# Crystals that contain nickel: calculated net spin moment per atom and mean nearest-neighbour distance

This table collects the net spin moment per atom and mean nearest-neighbour distance of 14 crystals that contain nickel. Each value was calculated in VASP with PBE.

```
crystal,structure,net moment per atom (μB),mean nearest-neighbour distance (Å)
Fe2CoNi2Pt5,P4mm,1.08,2.66
MnIn4Ni8Re3,Pm-3m,0.44,2.60
Mn2Fe2Ni7Pt5,I-42m,1.23,2.59
MnFeCo2Ni2Pt2,Pmmm,1.45,2.58
LaNi5,P6/mmm,0.23,2.53
Fe3CoNi2,C2/m,1.76,2.49
Ni2Cu3,Immm,0.08,2.49
FeNi4,C2/m,1.02,2.49
FeCoNi9Pt,P3m1,0.88,2.49
NiCu,CsCl type,0.10,2.46
Mn2CoNi,Pmm2,0.16,2.43
V8CoNi3,Pm-3m,0.10,2.40
Ca2NiWO6,I4/m,0.20,2.04
Y2NiSiO6,P4/mmm,0.06,1.95
```

The table shows a tendency for the mean nearest-neighbour distance to be larger in crystals whose net spin moment per atom is larger. Fe3CoNi2 and MnIn4Ni8Re3 run against this tendency. Fe3CoNi2 has the larger net spin moment per atom of the two (1.76 μB and 0.44 μB), while its mean nearest-neighbour distance is smaller (2.49 Å and 2.60 Å). The net spin moment per atom ranges from 0.06 μB for Y2NiSiO6 to 1.76 μB for Fe3CoNi2.